Calculations with LDA in Quantum ESPRESSO gave the band gaps of 8 crystals of space group P6_3mc shown in the table. Before the property calculations, each structure was relaxed with PBEsol. The mean atomic mass listed for each crystal follows directly from its formula.

```
crystal  band gap (eV)  mean atomic mass (u)
GePb3C2           0.00                119.71
HgS               0.00                116.33
WN                0.00                 98.92
CdS               0.85                 72.23
HfSiC2            1.01                 57.65
Zn3SeS2           1.43                 56.54
ZrSiC2            0.77                 35.83
TiSiC2            0.96                 24.99
```

In the series TiSiC2 0.96 eV, ZrSiC2 0.77 eV, HfSiC2 1.01 eV, one element is replaced by the next heavier member of its group. Band gap does not change monotonically. A higher mean atomic mass mostly goes with a smaller band gap.

The tendency does not hold for HfSiC2 compared with ZrSiC2. Although HfSiC2 has the higher mean atomic mass (57.65 u, against 35.83 u for ZrSiC2), its band gap of 1.01 eV is larger than the 0.77 eV of ZrSiC2. Likewise, Zn3SeS2 (mean atomic mass 56.54 u, band gap 1.43 eV) and TiSiC2 (mean atomic mass 24.99 u, band gap 0.96 eV) do not follow the tendency: Zn3SeS2 has the higher mean atomic mass, but its band gap is larger. With LDA, calculated band gaps tend to be smaller than those measured.